Defect formation energy, outward shift of the neighbours, maximum shift of a host atom and density of states near the Fermi level for a set of silicon vacancies

For this exercise we took 11 silicon vacancies and calculated their defect formation energy, outward shift of the neighbours, maximum shift of a host atom and density of states near the Fermi level with PBEsol, using the unnamed plane-wave code. The results are in the table.

```
crystal     crystal structure                                                            defect  defect formation energy (eV)  mean outward shift of neighbours (Å)  max. shift of a host atom (Å)  DOS within 0.4 eV of the Fermi level (states/eV per atom)
Si4GeSn5                  R3m              Si vacancy (next to 3 Ge and 1 Sn), cell of 29 atoms                        −0.572                                −0.453                           1.94                                                        0.2
Si4Sn3C3                  R3m                       Si vacancy (next to 3 Si), cell of 29 atoms                         0.936                                −0.497                           0.51                                                        0.2
Ti3TaSi8                   Cm                        Si vacancy (site 1 of 6), cell of 23 atoms                         0.571                                −0.044                           0.29                                                        0.3
ThSi2                I4_1/amd                                      Si vacancy, cell of 29 atoms                        −0.516                                −0.220                           0.24                                                        0.7
NiPtSi2                    Pm        Si vacancy (next to 2 Ni, 4 Pt and 4 Si), cell of 23 atoms                         1.017                                −0.055                           0.20                                                        0.2
Sc4Ir7Si6               Im-3m                                      Si vacancy, cell of 33 atoms                         3.861                                 0.027                           0.17                                                        0.5
PdPt3Si4                   Pm                        Si vacancy (site 1 of 4), cell of 31 atoms                         1.105                                −0.010                           0.16                                                        0.2
PtSi                     Pnma                                      Si vacancy, cell of 31 atoms                         0.991                                −0.009                           0.15                                                        0.2
TiNb2MoSi8               C222  Si vacancy (next to 1 Mo, 2 Nb, 9 Si and 2 Ti), cell of 23 atoms                         2.026                                −0.030                           0.11                                                        0.4
NbPt2Si3               Pmc2_1        Si vacancy (next to 1 Nb, 5 Pt and 2 Si), cell of 23 atoms                         3.112                                −0.004                           0.09                                                        0.4
TaWSi4                   Cmmm         Si vacancy (next to 5 Si, 3 Ta and 2 W), cell of 35 atoms                         3.330                                −0.007                           0.08                                                        0.3
```

The maximum shift of a host atom and the defect formation energy tended to move in opposite directions. Crystals whose maximum shift of a host atom was larger mostly had a defect formation energy that was lower. Not all crystals followed this. Compared with the Si vacancy in TiNb2MoSi8, the Si vacancy in Sc4Ir7Si6 had a larger maximum shift of a host atom, 0.17 Å against 0.11 Å, and still a higher defect formation energy, 3.861 eV against 2.026 eV. The largest maximum shift of a host atom in the table belonged to the Si vacancy in Si4GeSn5, with 1.94 Å, and the smallest to the Si vacancy in TaWSi4, with 0.08 Å.

In these calculations the defects carried no charge, and the energies assumed that atoms were exchanged with the pure elements.